Point defects in crystals that contain nitrogen: gap between filled and empty levels and maximum atomic spin moment

The table below lists the gap between filled and empty levels and maximum atomic spin moment of 9 point defects in crystals that contain nitrogen, all calculated with mBEEF in VASP 6.6.1. All calculations start from crystal structures relaxed with HSE06.

```json
[
  {"crystal": "CuPN2", "crystal structure": "I-42d", "defect": "Pd-doped, cell of 64 atoms", "gap between filled and empty levels (eV)": 0.8, "max. spin moment of an atom (μB)": 0.63},
  {"crystal": "Mg2AsN3", "crystal structure": "Cmc2_1", "defect": "Se-doped, cell of 48 atoms", "gap between filled and empty levels (eV)": 0.7, "max. spin moment of an atom (μB)": 0.27},
  {"crystal": "ZnGeN2", "crystal structure": "Pna2_1", "defect": "Si-doped, cell of 32 atoms", "gap between filled and empty levels (eV)": 0.7, "max. spin moment of an atom (μB)": 0.22},
  {"crystal": "HC2N3", "crystal structure": "Cmc2_1", "defect": "H vacancy, cell of 47 atoms", "gap between filled and empty levels (eV)": 1.3, "max. spin moment of an atom (μB)": 0.57},
  {"crystal": "GaN", "crystal structure": "zinc blende", "defect": "Se-doped, cell of 32 atoms", "gap between filled and empty levels (eV)": 0.9, "max. spin moment of an atom (μB)": 0.40},
  {"crystal": "AgCSN", "crystal structure": "Pnnm", "defect": "Sb-doped, cell of 64 atoms", "gap between filled and empty levels (eV)": 0.3, "max. spin moment of an atom (μB)": 0.22},
  {"crystal": "ZnCN2", "crystal structure": "I-42d", "defect": "Ga-doped, cell of 32 atoms", "gap between filled and empty levels (eV)": 0.9, "max. spin moment of an atom (μB)": 0.59},
  {"crystal": "Si3Sn3N8", "crystal structure": "C2", "defect": "N vacancy (site 1 of 4), cell of 27 atoms", "gap between filled and empty levels (eV)": 0.3, "max. spin moment of an atom (μB)": 0.15},
  {"crystal": "Si2N2O", "crystal structure": "Cmc2_1", "defect": "Au-doped, cell of 40 atoms", "gap between filled and empty levels (eV)": 0.9, "max. spin moment of an atom (μB)": 0.28}
]
```

As a rule of thumb, the maximum atomic spin moment tends to be larger where the gap between filled and empty levels is larger. There are exceptions. The H vacancy in HC2N3 goes against this: its gap between filled and empty levels is larger than that of Pd-doped CuPN2 (1.3 eV against 0.8 eV), yet its maximum atomic spin moment is smaller (0.57 μB against 0.63 μB).